### Calculated volume per atom, formation energy and density for crystals of two elements

Calculated with PBE in VASP: volume per atom, formation energy and density of 8 crystals of two elements. Mean atomic masses come from the formulas, not from the calculations.

```
crystal             volume per atom (Å³)  mean atomic mass (u)  formation energy (eV/atom)  density (g/cm³)
HfGa4 (Im-3m)                     24.737                    91                      0.1234            6.141
MgCd3 (Cu3Au type)                22.115                    90                     -0.0638            6.787
Fe3Pt2 (P4/mmm)                   13.575                   112                     -0.1681           13.644
RuS2 (rutile)                     17.506                    55                     -0.2542            5.223
In3Ag (I4/mmm)                    24.486                   113                      0.0433            7.669
NiBi4 (P4/nbm)                    27.808                   179                      0.0347           10.684
RuP4 (P2_1/c)                     15.618                    45                     -0.4540            4.784
Ni2Mo (I4/mmm)                    12.471                    71                     -0.0094            9.468
```

Mostly, the density is higher in crystals whose mean atomic mass is higher. Against the trend, HfGa4 has a higher mean atomic mass than Ni2Mo, 91 u against 71 u, and a density that is lower, 6.141 g/cm³ against 9.468 g/cm³. Why is HfGa4 less dense than Ni2Mo when its atoms are heavier? Its volume per atom is 24.737 Å³, against 12.471 Å³. Density is mean atomic mass divided by volume per atom, so the extra room accounts for it. The mean atomic mass of Fe3Pt2 (112 u) hardly differs from that of In3Ag (113 u). Their density, at 13.644 g/cm³ and 7.669 g/cm³, differs a good deal. The density ranges from 4.784 g/cm³ for RuP4 to 13.644 g/cm³ for Fe3Pt2.